The table below collects the calculated band gaps of 15 crystals that contain antimony, obtained with LDA in GPAW. Prior to the calculations, rVV10 was used to relax the crystal structures. As for the mean atomic mass, it follows from the formula and involves no calculation.

```
crystal              band gap (eV)  mean atomic mass (u)
GeBi2Sb2S7 (P3m1)             0.39                    80
GaAuSb2Te5 (P-3m1)            0.00                   128
GaAuSb2Te5 (P3m1)             0.00                   128
GeBi3SbS7 (P3m1)              0.41                    87
In3GeSbS7 (P3m1)              0.46                    64
SnBiSbTe4 (R3m)               0.20                   137
Ga3In3Sb2N4 (P3m1)            0.00                    71
GaB3Sb2N2 (Pmm2)              0.00                    47
ScGe2SbS5 (P3m1)              0.78                    52
GaGe2SbTeSe4 (P3m1)           0.15                    87
Ga3Sb2As3N4 (P3m1)            0.00                    61
GeBi2Sb2Te7 (P3m1)            0.23                   136
GaGe2SbTe4Se (P3m1)           0.00                   103
ScGeSnSbS5 (P3m1)             0.62                    58
Ga3GeSbS7 (P3m1)              0.00                    52
```

Here the mean atomic mass and the band gap appear to vary independently of each other. On average, the band gap is 0.02 eV for the 8 crystals that contain gallium, against 0.44 eV for the rest.